# Screening of crystals of three elements: formation energy, mean nearest-neighbour distance and density

The 13 crystals of three elements considered here were each calculated with rVV10, using the unnamed code, and their formation energy, mean nearest-neighbour distance and density are collected in the table.

```
crystal	structure	formation energy (eV/atom)	mean nearest-neighbour distance (Å)	density (g/cm³)
SiSBr2	C2/m	-0.2903	2.279	3.4
ZnH6C2	P2_1/c	-0.0994	1.194	1.8
Ga4Te3S3	C2/m	-0.3250	2.525	5.1
GeSnBr4	P4/nmm	-0.7949	2.799	3.7
Ti3MoSe8	P-6m2	-0.8545	2.592	5.4
Sb2TeSe	P3m1	-0.1698	3.003	5.9
W4Te5S3	P3m1	-0.2576	2.615	8.8
Ge2SeS	P2_1/m	-0.3448	2.520	4.5
ThTe2I2	C2/m	-1.1904	3.034	6.1
AlAuCl4	R-3m	-0.6838	2.619	4.6
Ga4TeSe3	Pm	-0.4874	2.520	4.9
H6SeC8	P2_1	-0.0375	1.219	1.9
AlBSb2	C2/m	0.2411	2.232	4.8
```

Of all entries, AlBSb2 has the highest formation energy and ThTe2I2 the lowest formation energy, at 0.2411 eV/atom and -1.1904 eV/atom respectively. For most pairs of crystals in the table, the one with the larger mean nearest-neighbour distance has the lower formation energy. An exception is Sb2TeSe. Its mean nearest-neighbour distance (3.003 Å) is larger than that of Ga4TeSe3 (2.520 Å), yet its formation energy, -0.1698 eV/atom, is higher than the -0.4874 eV/atom of Ga4TeSe3. Sb2TeSe and ThTe2I2 have nearly the same mean nearest-neighbour distance (3.003 Å and 3.034 Å), yet their formation energy values differ clearly, at -0.1698 eV/atom against -1.1904 eV/atom.